Calculations with CP2K 2026.2 at the LDA level yielded the mean nearest-neighbour distance, work function, surface energy and density of states near the Fermi level reported below for 8 films with (100) faces that contain silicon.

| crystal | crystal structure | film | mean nearest-neighbour distance (Å) | work function (eV) | surface energy (J/m²) | DOS within 0.2 eV of the Fermi level (states/eV per atom) |
|---|---|---|---|---|---|---|
| NaAlSi(100) | P4/nmm | 10.3 Å | 2.67 | 3.726 | 0.77 | 0.2 |
| Ti2SiGe(100) | C2/m | 4.3 Å | 2.59 | 3.889 | 1.23 | 0.5 |
| Zr3Si2(100) | P4/mbm | 7.1 Å | 2.59 | 3.876 | 2.59 | 1.1 |
| MoSiGe(100) | I4mm | 11.4 Å | 2.57 | 5.002 | 2.72 | 0.6 |
| ZrTiSi2(100) | Pmn2_1 | 7.4 Å | 2.47 | 3.993 | 2.21 | 0.6 |
| TiSi2(100) | Fddd | 4.8 Å | 2.42 | 4.062 | 2.34 | 0.6 |
| CoNiSi4(100) | P4/nmm | 5.6 Å | 2.27 | 5.081 | 1.95 | 0.5 |
| Si2Ge2SnC(100) | Imm2 | 5.6 Å | 2.07 | 4.916 | 1.36 | 0.3 |

A higher surface energy is mostly found in crystals whose density of states near the Fermi level is also higher. For Ti2SiGe(100) and Si2Ge2SnC(100) the tendency does not hold. With 0.5 states/eV per atom, the density of states near the Fermi level of Ti2SiGe(100) is higher than the 0.3 states/eV per atom of Si2Ge2SnC(100), yet its surface energy, 1.23 J/m², is lower than 1.36 J/m². Of all entries, MoSiGe(100) shows the highest surface energy, 2.72 J/m², and NaAlSi(100) the lowest, 0.77 J/m².